We calculated the band gaps for 9 crystals of space group P3m1 and collected the results in the table below. The method was r2SCAN, and the program was GPAW. The structures used here came from an earlier relaxation with PBE. Unlike the other columns, the mean atomic mass needed no calculation. We worked it out from the formula.

| crystal | mean atomic mass (u) | band gap (eV) |
|---|---|---|
| K2Pb2SbP | 108 | 0.4 |
| In3SbAsP | 95 | 0.0 |
| Cd2AsCl | 84 | 0.0 |
| BeCdTeSe | 82 | 1.7 |
| Al2GaSb3 | 81 | 0.8 |
| In3AsP2 | 80 | 0.4 |
| ZnCd2SeS2 | 72 | 1.5 |
| Ga4As3P | 67 | 0.9 |
| MgZn2O3 | 34 | 1.7 |

We split the table into two groups. The 4 crystals that contain arsenic had a mean band gap of 0.3 eV, and the rest had a mean of 1.2 eV. Next we compared the band gap with the mean atomic mass. Crystals with a larger band gap mostly had a lower mean atomic mass, though not in every case. The trend breaks for BeCdTeSe and Ga4As3P. Although the band gap of BeCdTeSe is larger (1.7 eV, compared with 0.9 eV for Ga4As3P), the mean atomic mass of BeCdTeSe is higher (82 u, compared with 67 u).

Calculations like these did not tell us whether all of these crystals can actually be made. Some of them exist only on paper.